**Maximum zone-centre phonon frequency without LO shift, volume per atom and elastic constant C33 of crystals that contain mercury**

Here we compare maximum zone-centre phonon frequency without LO shift, volume per atom and elastic constant C33 for 19 crystals that contain mercury. The values come from calculations with PET-OMat-S, run in UPET 0.3.1.

```
crystal	structure	max. phonon at Γ, no LO shift (cm⁻¹)	volume per atom (Å³)	C33 (GPa)
Cd2Hg2Te3Se	P3m1	155	35.1	60.97
Mn2HgTe3	I-4m2	177	33.5	39.81
Hg8Te3Se4S	P3m1	230	32.6	65.20
Mg2HgTe2Se	I-4m2	271	32.5	44.62
LiHgSnSb2	P-4m2	210	31.7	27.54
HgCdSe2	P-4m2	165	30.4	52.51
Cd4HgSe5	R3m	182	30.1	72.31
MgHgSe2	P3m1	257	28.8	70.76
Mg5HgTeSe5	P3m1	306	28.8	65.46
Cd2HgSeS2	P3m1	269	27.6	81.40
ZnHgSe2	P6_3mc	213	27.1	88.45
NaGdInHg	P4/nmm	171	26.3	50.86
Zn3HgSe4	P-4m2	216	25.3	72.12
MgHgS2	R3m	316	24.9	84.55
LiY3Hg2Pd2	R-3m	334	24.6	34.03
Zn3Hg3SeS5	P3m1	309	24.0	106.52
Zn2HgSeS2	P3m1	306	23.5	108.47
Be2CdHgS4	P3m1	606	20.1	157.29
Cu2Hg2N	P4/mmm	546	17.6	37.13
```

Be2CdHgS4 has the highest maximum zone-centre phonon frequency without LO shift in the table, at 606 cm⁻¹. Cd2Hg2Te3Se has the lowest maximum zone-centre phonon frequency without LO shift, at 155 cm⁻¹. Crystals with a larger volume per atom mostly have a lower maximum zone-centre phonon frequency without LO shift. The trend is not strict. Mg2HgTe2Se goes against this. Its volume per atom is larger than that of NaGdInHg, 32.5 Å³ against 26.3 Å³. Yet its maximum zone-centre phonon frequency without LO shift is higher: 271 cm⁻¹ against 171 cm⁻¹.